In this section I turn to 13 aluminium-doped crystals that contain silicon. Their substitution energy and distance to the site's neighbours, as listed below, come from calculations with PBE that I carried out in GPAW.

| crystal | crystal structure | defect | substitution energy (eV) | mean distance to neighbours (Å) |
|---|---|---|---|---|
| Si5Ge7 | P3m1 | Al-doped, cell of 36 atoms | 0.2 | 2.477 |
| Si7Ge3 | R3m | Al-doped, cell of 30 atoms | 0.7 | 2.456 |
| Si4Ge | R3m | Al-doped, cell of 30 atoms | 0.7 | 2.449 |
| Si9Ge7 | P3m1 | Al-doped, cell of 48 atoms | 0.3 | 2.464 |
| Si3Ge | P3m1 | Al-doped, −1.5% biaxial strain in the (0001) plane, cell of 36 atoms | 0.6 | 2.420 |
| Si7Ge5 | Cm | Al-doped, cell of 24 atoms | 0.7 | 2.446 |
| SiGe2Sn | P3m1 | Al-doped, cell of 32 atoms | -0.1 | 2.490 |
| Si5GeN8 | I-4 | Al-doped, cell of 28 atoms | 0.9 | 1.873 |
| Si3Ge4Sn | Amm2 | Al-doped, −2% biaxial strain in the (001) plane, cell of 32 atoms | -0.2 | 2.449 |
| CoSi | P2_13 | Al-doped, cell of 32 atoms | 0.1 | 2.575 |
| SiGe7 | Amm2 | Al-doped, cell of 32 atoms | 0.3 | 2.482 |
| Si5Ge6Sn | Pm | Al-doped, cell of 24 atoms | 0.2 | 2.477 |
| Si3Ge5 | P-43m | Al-doped, cell of 32 atoms | 0.2 | 2.480 |

By and large, distance to the site's neighbours and substitution energy run against each other in this table. Consider Al-doped SiGe7 and Al-doped Si3Ge4Sn. The distance to the site's neighbours is 2.482 Å for Al-doped SiGe7 and 2.449 Å for Al-doped Si3Ge4Sn, so Al-doped SiGe7 has the larger distance to the site's neighbours. Its substitution energy, however, is higher: 0.3 eV, as against -0.2 eV.

I treat all defects as neutral, and I give their energies for atoms exchanged with the pure elements.